Electron affinity and minimum direct gap in films with (100) faces that contain oxygen, calculated values

The table holds 8 films with (100) faces that contain oxygen. It lists their electron affinity and minimum direct gap. VASP 6.6.1 was used to compute these with r2SCAN+rVV10. All structures had been relaxed with PBEsol before this step.

| crystal | crystal structure | film | electron affinity (eV) | minimum direct gap (eV) |
|---|---|---|---|---|
| Ga2O3(100) | C2/m | 17.9 Å | 4.530 | 2.878 |
| Li2SnO3(100) | Cmc2_1 | 5.0 Å | 3.521 | 3.020 |
| ZrO2(100) | P4_2/nmc | 9.0 Å | 1.877 | 3.552 |
| SiO2(100) | rutile | 10.5 Å | 3.638 | 5.462 |
| SnO2(100) | rutile | 11.9 Å | 6.459 | 2.073 |
| TiO2(100) | C2/m | 11.7 Å | 4.617 | 3.429 |
| SnSiO4(100) | P-42_1m | 8.9 Å | 5.287 | 2.519 |
| HfTiO4(100) | I-4m2 | 7.8 Å | 3.715 | 3.755 |

Crystals with a larger minimum direct gap mostly have a smaller electron affinity. This is a tendency, not a strict rule. An exception: SiO2(100) has a minimum direct gap of 5.462 eV, above the 3.552 eV of ZrO2(100). Its electron affinity, 3.638 eV, is larger than the 1.877 eV of ZrO2(100). HfTiO4(100) and Li2SnO3(100) likewise go against the tendency. The minimum direct gap of HfTiO4(100) (3.755 eV) is larger than that of Li2SnO3(100) (3.020 eV). Even so, the electron affinity of HfTiO4(100) (3.715 eV) is larger than that of Li2SnO3(100) (3.521 eV). The mean electron affinity is 5.089 eV for the 3 crystals that contain tin. It is 3.675 eV for the others.